Calculations with r2SCAN in VASP provided the mean nearest-neighbour distance and band gap of the 14 films with (11-20) faces in the table.

```
crystal           crystal structure    film  mean nearest-neighbour distance (Å)  band gap (eV)
Ba2TlPCl2(11-20)              P-6m2   6.7 Å                               2.9915          0.297
Ag3Pd(11-20)                  P-6m2   4.2 Å                               2.7632          0.000
Cs2O(11-20)                    R-3m  12.4 Å                               2.7234          1.084
AlIn2Sb3(11-20)                P3m1   4.5 Å                               2.7121          1.448
CaAgAs(11-20)              P6_3/mmc   6.6 Å                               2.7020          0.343
GaHgSbTe(11-20)                 R3m   8.9 Å                               2.6660          0.970
CdSe(11-20)                wurtzite   8.6 Å                               2.6033          1.978
AgRu(11-20)                    R-3m   5.4 Å                               2.5947          0.000
HgSe(11-20)                wurtzite   8.9 Å                               2.5844          1.081
ZnHgTeSe(11-20)                 R3m   6.5 Å                               2.5120          1.290
Cu2AgSn(11-20)                P-6m2   6.1 Å                               2.5067          0.000
AlP(11-20)                NiAs type  10.7 Å                               2.4311          0.000
Ag2F(11-20)               CdI2 type   5.9 Å                               2.4259          0.000
SrGeTeO6(11-20)                P312   5.1 Å                               1.8778          2.633
```

Among the listed crystals, the mean nearest-neighbour distance is largest for Ba2TlPCl2(11-20) (2.9915 Å) and smallest for SrGeTeO6(11-20) (1.8778 Å). Sorting the crystals by mean nearest-neighbour distance does not produce any clear ordering in band gap. The mean nearest-neighbour distance is almost equal for ZnHgTeSe(11-20) and Cu2AgSn(11-20), at 2.5120 Å and 2.5067 Å. The band gap, in contrast, is 1.290 eV for ZnHgTeSe(11-20) and 0.000 eV for Cu2AgSn(11-20).